## Properties of crystals of space group Cm: formation energy, volume per atom and effective hole mass

For 12 crystals of space group Cm, the formation energy, volume per atom and effective hole mass were calculated with PBEsol, using GPAW, and are collected in the table.

\begin{tabular}{lrrr}
\hline
crystal & formation energy (eV/atom) & volume per atom (Å³) & hole mass (mₑ) \\
\hline
Mn2CuBiSe4 & -0.1988 & 23.91 & 1.237 \\
Al4As3P & -0.4584 & 22.32 & 0.312 \\
ZnPbS2 & -0.4729 & 24.15 & 0.432 \\
Zn2BeHg3S6 & -0.4924 & 21.31 & 0.249 \\
Zn2Cd2TeSe3 & -0.5170 & 26.38 & 0.165 \\
ZnCd4Se5 & -0.5796 & 26.77 & 0.174 \\
ZnCd4Se3S2 & -0.6084 & 25.35 & 0.203 \\
AlGaSe3 & -0.6237 & 22.13 & 0.721 \\
ZnCd4S5 & -0.6706 & 23.42 & 0.310 \\
NaLiY2Te4 & -1.2796 & 28.82 & 0.280 \\
MgZnCdO3 & -1.6923 & 13.13 & 0.521 \\
In2SiGeO7 & -1.9699 & 12.45 & 1.917 \\
\hline
\end{tabular}

Crystals with a larger effective hole mass mostly have a smaller volume per atom. One exception is given by Mn2CuBiSe4 and Zn2BeHg3S6, with values of effective hole mass of 1.237 mₑ and 0.249 mₑ and values of volume per atom of 23.91 Å³ and 21.31 Å³. Here the crystal with the larger effective hole mass, Mn2CuBiSe4, has the larger volume per atom. Among the listed crystals, 7 contain zinc. Their mean effective hole mass is 0.293 mₑ, compared with 0.893 mₑ for the rest. In2SiGeO7 shows the largest effective hole mass of the table and Zn2Cd2TeSe3 the smallest.